### Films that contain aluminium: mean nearest-neighbour distance and surface energy

This table covers 8 films that contain aluminium. The columns give mean nearest-neighbour distance and surface energy, calculated with SevenNet-l3i5 in SevenNet.

| crystal | crystal structure | film | mean nearest-neighbour distance (Å) | surface energy (J/m²) |
|---|---|---|---|---|
| ScAl(110) | CsCl type | 16.6 Å | 2.905 | 1.06 |
| AlGa2AsP2(11-20) | P3m1 | 5.9 Å | 2.370 | 0.76 |
| Al4CoAg(11-20) | R-3m | 4.1 Å | 2.359 | 1.22 |
| Al2Ga3P5(11-20) | R3m | 7.8 Å | 2.344 | 0.78 |
| La2ScAlO6(11-20) | R-3 | 8.4 Å | 2.010 | 0.99 |
| AlIn2N3(100) | Cmc2_1 | 15.3 Å | 1.987 | 1.31 |
| LiAlO2(11-20) | R-3m | 7.1 Å | 1.884 | 1.95 |
| AlGa2N3(100) | Imm2 | 7.9 Å | 1.883 | 1.89 |

Sorted by mean nearest-neighbour distance, the crystals show a mostly falling surface energy. A crystal with a larger mean nearest-neighbour distance usually has a lower surface energy. ScAl(110) and Al2Ga3P5(11-20) break the trend. The mean nearest-neighbour distance is larger for ScAl(110) (2.905 Å) than for Al2Ga3P5(11-20) (2.344 Å). The surface energy is higher for ScAl(110) (1.06 J/m²) than for Al2Ga3P5(11-20) (0.78 J/m²).